Density of states near the Fermi level and defect formation energy of carbon interstitials

We calculate the density of states near the Fermi level and defect formation energy of 10 carbon interstitials. We use PBEsol and run the calculations in the unnamed code. The table below shows the results.

| crystal | crystal structure | defect | DOS within 0.4 eV of the Fermi level (states/eV per atom) | defect formation energy (eV) |
|---|---|---|---|---|
| Nb10Si6C | P-31m | C interstitial, cell of 35 atoms | 0.48 | −0.52 |
| Mg2BiO4 | spinel | C interstitial, cell of 29 atoms | 0.00 | 0.06 |
| LuRu3C | Cmmm | C interstitial, +2.4% biaxial strain in the (110) plane, cell of 31 atoms | 0.53 | 0.07 |
| Al3In | I4/mmm | C interstitial, cell of 37 atoms | 0.44 | 0.99 |
| ZrAl3 | I4/mmm | C interstitial, cell of 41 atoms | 0.28 | 1.41 |
| HfTiSi4 | F222 | C interstitial, cell of 37 atoms | 0.30 | 1.89 |
| NiSi2 | I4/mcm | C interstitial, +0.8% biaxial strain in the (001) plane, cell of 25 atoms | 0.31 | 2.04 |
| CaSi2 | R-3m | C interstitial, −1.2% biaxial strain in the (0001) plane, cell of 49 atoms | 0.21 | 2.35 |
| CoNi2S4 | spinel | C interstitial, cell of 29 atoms | 0.56 | 3.10 |
| Tl2Au | I4/mcm | C interstitial, cell of 25 atoms | 0.39 | 3.75 |

The C interstitial in Mg2BiO4 shows the lowest density of states near the Fermi level, 0.00 states/eV per atom. The C interstitial in CoNi2S4 shows the highest, 0.56 states/eV per atom. The defect formation energy neither rises nor falls in any clear way with the density of states near the Fermi level here.